### Results for films with (010) faces: minimum direct gap and surface energy

Below are the minimum direct gap and surface energy of 13 films with (010) faces. They were calculated with Quantum ESPRESSO, using PBE.

```json
[
  {"crystal": "Ge2SnTe2Se(010)", "crystal structure": "Cm", "film": "8.5 Å", "minimum direct gap (eV)": 0.829, "surface energy (J/m²)": 0.14},
  {"crystal": "TlAgTe(010)", "crystal structure": "Pnma", "film": "4.9 Å", "minimum direct gap (eV)": 0.541, "surface energy (J/m²)": 0.18},
  {"crystal": "Ge3TeSeS(010)", "crystal structure": "Cm", "film": "10.0 Å", "minimum direct gap (eV)": 0.735, "surface energy (J/m²)": 0.21},
  {"crystal": "Ga4SbAs2P(010)", "crystal structure": "Cm", "film": "4.1 Å", "minimum direct gap (eV)": 1.653, "surface energy (J/m²)": 0.41},
  {"crystal": "GaInAsP(010)", "crystal structure": "Cm", "film": "6.2 Å", "minimum direct gap (eV)": 0.815, "surface energy (J/m²)": 0.58},
  {"crystal": "TaNbO5(010)", "crystal structure": "Cm", "film": "7.7 Å", "minimum direct gap (eV)": 2.882, "surface energy (J/m²)": 0.60},
  {"crystal": "LaTaO4(010)", "crystal structure": "Cmc2_1", "film": "15.0 Å", "minimum direct gap (eV)": 3.478, "surface energy (J/m²)": 0.67},
  {"crystal": "Al3GaAs3P(010)", "crystal structure": "Cm", "film": "10.0 Å", "minimum direct gap (eV)": 1.208, "surface energy (J/m²)": 0.72},
  {"crystal": "ZrHfO4(010)", "crystal structure": "Pmmn", "film": "3.6 Å", "minimum direct gap (eV)": 3.783, "surface energy (J/m²)": 0.81},
  {"crystal": "ScGaN2(010)", "crystal structure": "Pmmn", "film": "9.0 Å", "minimum direct gap (eV)": 1.876, "surface energy (J/m²)": 0.86},
  {"crystal": "Ga2InN3(010)", "crystal structure": "Imm2", "film": "15.0 Å", "minimum direct gap (eV)": 0.785, "surface energy (J/m²)": 1.58},
  {"crystal": "Al2GaInN4(010)", "crystal structure": "Cm", "film": "4.9 Å", "minimum direct gap (eV)": 0.997, "surface energy (J/m²)": 1.76},
  {"crystal": "Mg3ZnO4(010)", "crystal structure": "C2/m", "film": "4.5 Å", "minimum direct gap (eV)": 0.674, "surface energy (J/m²)": 2.02}
]
```

The calculated minimum direct gap was largest for ZrHfO4(010) (3.783 eV) and smallest for TlAgTe(010) (0.541 eV). No clear relation between surface energy and minimum direct gap was seen in this table. The mean minimum direct gap was 2.704 eV for the 4 crystals that contain oxygen, and 1.049 eV for the rest.